The table lists Young's modulus and linear thermal expansion coefficient at 300 K for 16 crystals that contain carbon, calculated with PBEsol in VASP.

| crystal | structure | Young's modulus (GPa) | linear thermal expansion at 300 K (×10⁻⁶/K) |
|---|---|---|---|
| ZrWC2 | P-6m2 | 404.3 | 4.9 |
| ZrTi2C3 | I4/mmm | 425.9 | 5.9 |
| Zr2CN | R-3m | 439.0 | 5.8 |
| Si5C | I-4m2 | 172.9 | 1.3 |
| Zr2CO | R-3m | 309.3 | 6.9 |
| YB2C2 | P4/mbm | 321.7 | 5.9 |
| ZrNbC2 | P4/mmm | 480.3 | 5.9 |
| HfTiCN | P4/mmm | 482.6 | 6.1 |
| SnC | zinc blende | 216.3 | 4.0 |
| SiSnC2 | P-4m2 | 297.2 | 3.3 |
| CsRb3Pd2C4 | Cm | 37.2 | 20.5 |
| ZrMoC2 | P-6m2 | 378.6 | 5.1 |
| Ge5C | I-4m2 | 134.4 | 5.7 |
| Cs3RbPd2C4 | Cm | 35.3 | 20.3 |
| TiTa2C3 | Immm | 551.4 | 5.2 |
| GeC7 | P-43m | 730.1 | 2.2 |

With 20.5 ×10⁻⁶/K, CsRb3Pd2C4 tops the table in linear thermal expansion coefficient at 300 K. At the bottom is Si5C, with 1.3 ×10⁻⁶/K. Sorting by the linear thermal expansion coefficient at 300 K gives no clear trend in the Young's modulus. With almost equal linear thermal expansion coefficients at 300 K of 5.8 ×10⁻⁶/K and 5.7 ×10⁻⁶/K, Zr2CN and Ge5C still differ clearly in Young's modulus: 439.0 GPa against 134.4 GPa.